### Density and mean nearest-neighbour distance of crystals of three elements

For 18 crystals of three elements, the density and mean nearest-neighbour distance were calculated with r2SCAN, using VASP 6.6.1, and the results are collected in the following table. Of the quantities listed, only the mean atomic mass is independent of the calculations, since it is fixed by the formula.

| crystal | structure | density (g/cm³) | mean atomic mass (u) | mean nearest-neighbour distance (Å) |
|---|---|---|---|---|
| TaW2N3 | R32 | 15.673 | 98 | 2.2023 |
| WSiAs | P4/nmm | 10.283 | 96 | 2.5657 |
| Ta2PdO6 | Cmmm | 8.710 | 63 | 1.9694 |
| Mg4AuRh3 | Im-3m | 8.240 | 75 | 2.7021 |
| Al4RhRu3 | Im-3m | 8.042 | 64 | 2.5831 |
| Sc2CuAu | P4/mmm | 7.936 | 88 | 2.8770 |
| TaFeO4 | P2/c | 7.622 | 50 | 1.9369 |
| LiBiO3 | R-3c | 7.280 | 53 | 1.9501 |
| Nb3Al7Ru2 | Fmmm | 6.003 | 56 | 2.7280 |
| Ga2CoO4 | spinel | 5.980 | 37 | 1.9815 |
| Sc2InN3 | P-3m1 | 5.752 | 41 | 2.2657 |
| HfTi3O8 | Immm | 5.694 | 38 | 1.9646 |
| Rb2HgO2 | I4/mmm | 5.474 | 81 | 2.3030 |
| In5P3N2 | R3m | 5.378 | 70 | 2.3264 |
| YAl2N3 | C2/c | 4.702 | 31 | 2.0234 |
| TaNbS5 | Pmm2 | 3.557 | 62 | 2.2584 |
| MgScB4 | Immm | 3.161 | 19 | 2.0168 |
| NaHO | R3m | 2.283 | 13 | 1.3692 |

The mean atomic mass and the density rise together in most cases, though not in every pair of crystals. One departure concerns Rb2HgO2 and TaFeO4. With a mean atomic mass of 81 u, Rb2HgO2 exceeds TaFeO4 (50 u), while its density, at 5.474 g/cm³, is lower than that of TaFeO4, at 7.622 g/cm³. Density is the mean atomic mass divided by the volume per atom. For Rb2HgO2, the volume per atom is 24.5 Å³, against 10.9 Å³ for TaFeO4, and this larger volume more than offsets its heavier atoms. That is why Rb2HgO2 is the less dense crystal. Of the crystals listed, TaW2N3 has the highest density, at 15.673 g/cm³, and NaHO the lowest density, at 2.283 g/cm³.